**The density and maximum atomic spin moment of crystals of four elements compared**

Here we look at 8 crystals of four elements. Their density and maximum atomic spin moment, given in the table, come from calculations with PBE carried out in VASP.

\begin{tabular}{lrr}
\hline
crystal & density (g/cm³) & max. spin moment of an atom (μB) \\
\hline
CuAuPtRu (Pmm2) & 15.43 & 0.505 \\
ZrMnOsW (I-4m2) & 13.76 & 1.174 \\
LaCrAsO (P4/nmm) & 6.28 & 2.297 \\
Zr2MoSnTe8 (P2/m) & 6.28 & 1.103 \\
MnCu2SnSe4 (I-42m) & 5.28 & 4.120 \\
MnZn5Te4Se2 (Cm) & 5.23 & 4.221 \\
Ti4Cr2CN (P-3m1) & 5.20 & 2.242 \\
Na4MnNiCl8 (P2/m) & 2.58 & 4.462 \\
\hline
\end{tabular}

Broadly speaking, the crystals with a higher density are those with a smaller maximum atomic spin moment, though the link is a tendency rather than a rule. A case that runs against it is MnCu2SnSe4, whose density of 5.28 g/cm³ exceeds the 5.20 g/cm³ of Ti4Cr2CN, while its maximum atomic spin moment of 4.120 μB is larger than the value for Ti4Cr2CN, 2.242 μB. The density is highest for CuAuPtRu, at 15.43 g/cm³, and lowest for Na4MnNiCl8, at 2.58 g/cm³. The crystals MnZn5Te4Se2 and Ti4Cr2CN have nearly the same density, 5.23 g/cm³ and 5.20 g/cm³, yet their maximum atomic spin moment differs clearly: 4.221 μB against 2.242 μB.